### Calculated density of states near the Fermi level, band gap and energy above the bulk for sheets that contain tin

Calculations with r2SCAN+D3(BJ) in VASP 6.6.1 gave the density of states near the Fermi level, band gap and energy above the bulk listed here. The table holds 6 sheets that contain tin.

| crystal | form | DOS within 0.2 eV of the Fermi level (states/eV per atom) | band gap (eV) | energy above the bulk (J/m²) |
|---|---|---|---|---|
| ZrSnSe4 | 2 layers | 0.16 | 0.00 | 0.330 |
| NbSnSe4 | single layer | 0.44 | 0.00 | 0.364 |
| TiSnSe3S | 2 layers | 0.18 | 0.00 | 0.335 |
| TiSnSe2S2 | 2 layers | 0.19 | 0.00 | 0.340 |
| CuSnO2 | 2 layers | 0.23 | 0.00 | 0.335 |
| ZrTaSn2Se8 | single layer | 0.16 | 0.00 | 0.315 |

NbSnSe4 has the highest energy above the bulk, at 0.364 J/m². ZrTaSn2Se8 has the lowest, at 0.315 J/m². Energy above the bulk and density of states near the Fermi level tend to go together. Where the energy above the bulk is higher, the density of states near the Fermi level is usually higher too. TiSnSe2S2 and CuSnO2 are one exception. The energy above the bulk of TiSnSe2S2 is higher (0.340 J/m² against 0.335 J/m²). But its density of states near the Fermi level is lower (0.19 states/eV per atom against 0.23 states/eV per atom).